Table: Fermi velocity and density of states near the Fermi level for crystals that contain nickel

Below are 13 crystals that contain nickel with their Fermi velocity and density of states near the Fermi level. The values were calculated with r2SCAN, using GPAW 26.7.0. The crystal structures had been relaxed with PBE before these calculations. Unlike the other columns, the mean atomic mass follows directly from the formula.

| crystal | mean atomic mass (u) | mean Fermi velocity (×10⁵ m/s) | DOS within 0.2 eV of the Fermi level (states/eV per atom) |
|---|---|---|---|
| NiSi (Pmmn) | 43.4 | 5.8 | 0.267 |
| Al2NiRu (P4/mmm) | 53.4 | 5.5 | 0.333 |
| ZnInNiSb (P3m1) | 90.2 | 8.0 | 0.369 |
| AlNi (R-3m) | 42.8 | 6.5 | 0.390 |
| ZrNiSi2 (P4/mmm) | 51.5 | 5.1 | 0.444 |
| NiAs (NiAs type) | 66.8 | 5.7 | 0.534 |
| NiPtAsI (P3m1) | 113.9 | 3.5 | 0.593 |
| MgInNi2 (Heusler) | 64.1 | 5.7 | 0.610 |
| Ni2PI (P-6m2) | 68.8 | 3.5 | 0.773 |
| VNiPt (Imm2) | 101.6 | 3.7 | 0.792 |
| Fe2CoNi (P4/mmm) | 57.3 | 3.2 | 0.946 |
| NiRu (P4/mmm) | 79.9 | 4.1 | 1.239 |
| TiCoNiMo (F-43m) | 65.4 | 2.0 | 1.301 |

The density of states near the Fermi level and the Fermi velocity mostly run opposite: where the density of states near the Fermi level is higher, the Fermi velocity tends to be lower. Compare MgInNi2 with ZrNiSi2: density of states near the Fermi level 0.610 states/eV per atom against 0.444 states/eV per atom, Fermi velocity 5.7 ×10⁵ m/s against 5.1 ×10⁵ m/s. The density of states near the Fermi level of MgInNi2 is higher, and still its Fermi velocity is higher. NiRu is another exception. Its density of states near the Fermi level is higher than that of NiPtAsI (1.239 states/eV per atom against 0.593 states/eV per atom), yet its Fermi velocity is higher (4.1 ×10⁵ m/s against 3.5 ×10⁵ m/s). ZnInNiSb has the highest Fermi velocity in the table (8.0 ×10⁵ m/s). The lowest Fermi velocity belongs to TiCoNiMo (2.0 ×10⁵ m/s).